Computed values for molybdenum-doped crystals: change in volume per atom and distance to the site's neighbours

For 8 molybdenum-doped crystals we have calculated the change in volume per atom and distance to the site's neighbours with PET-OMat-S+D3(BJ), using UPET, and the results are collected in the following table.

| crystal | crystal structure | defect | change in volume (%) | mean distance to neighbours (Å) |
|---|---|---|---|---|
| CdSiP2 | I-42d | Mo-doped, cell of 40 atoms | -1.08 | 2.37 |
| TaP | I4_1md | Mo-doped, cell of 36 atoms | -0.53 | 2.49 |
| Li2TaNbO6 | R3 | Mo-doped, cell of 40 atoms | -0.48 | 1.99 |
| LiTa2AgO6 | R3 | Mo-doped, cell of 40 atoms | -0.29 | 1.99 |
| LuScTa2O8 | P2 | Mo-doped, cell of 24 atoms | -0.28 | 2.00 |
| LuYTa2O8 | C2 | Mo-doped, cell of 24 atoms | -0.17 | 1.90 |
| WSeS | P3m1 | Mo-doped, cell of 36 atoms | -0.04 | 2.42 |
| Ge | diamond | Mo-doped, cell of 54 atoms | 0.22 | 2.47 |

One looks in vain here for a clear link between the change in volume per atom and the distance to the site's neighbours.